For 7 crystals of four elements, the maximum atomic spin moments were calculated with r2SCAN using VASP, and the results are collected in the table below. The crystal structures were relaxed beforehand with PBE+U. Unlike the other columns, the mean atomic mass requires no calculation, as it is fixed by the formula. Whether each of these crystals can be made is not something this type of calculation can establish, and some exist only on paper.

```
crystal     structure  max. spin moment of an atom (μB)  mean atomic mass (u)
MnAg2SnO4          Pc                               4.4                 56.67
SrCrFeF7         C2/c                               3.7                 32.84
Rb2CrGe3O9         R3                               2.1                 38.99
Li2VNiF7         Imma                               1.9                 23.32
VCdNiO4          Cmcm                               1.5                 40.86
Li3V8ZnO16      P-4m2                               1.5                 26.78
CsNiSn3O8          Cm                               1.1                 51.98
```

Within this set, knowing the mean atomic mass of a crystal says little about its maximum atomic spin moment. The maximum atomic spin moment ranges from 1.1 μB for CsNiSn3O8 to 4.4 μB for MnAg2SnO4. The 3 crystals that contain nickel have a mean maximum atomic spin moment of 1.5 μB, compared with 2.9 μB for the rest.